**Calculated values of formation energy and mean nearest-neighbour distance for crystals of three elements**

For 11 crystals of three elements, the table gives the formation energy and mean nearest-neighbour distance as we calculate them with PBEsol, using VASP 6.6.1. We take the mean atomic mass from the formula, not from the calculations.

| crystal | structure | mean atomic mass (u) | formation energy (eV/atom) | mean nearest-neighbour distance (Å) |
|---|---|---|---|---|
| SrAg4P2 | R-3m | 83 | -0.301 | 2.6569 |
| Nb2InC | P6_3/mmc | 78 | -0.522 | 2.3828 |
| Ru2Si3Ge | Pn-3m | 60 | -0.207 | 2.4643 |
| CaCd3Si | P4/nmm | 81 | -0.144 | 2.7475 |
| Al2B3N5 | Cm | 16 | -1.142 | 1.5579 |
| LuGaB4 | Cmmm | 48 | -0.307 | 1.9538 |
| Hf2TaN3 | P-6m2 | 97 | -1.489 | 2.2382 |
| GaInSb2 | Cc | 107 | -0.065 | 2.6930 |
| Si3Bi4O12 | I-43d | 59 | -2.108 | 1.7574 |
| NbVSe5 | P2/m | 77 | -0.317 | 2.3799 |
| FePt3Si4 | R3 | 94 | -0.491 | 2.3959 |

As a tendency, the table pairs a larger mean nearest-neighbour distance with a higher formation energy. The tendency does not hold for Nb2InC and LuGaB4. Although Nb2InC has the larger mean nearest-neighbour distance of the two, 2.3828 Å against 1.9538 Å, its formation energy of -0.522 eV/atom is lower than the -0.307 eV/atom of LuGaB4.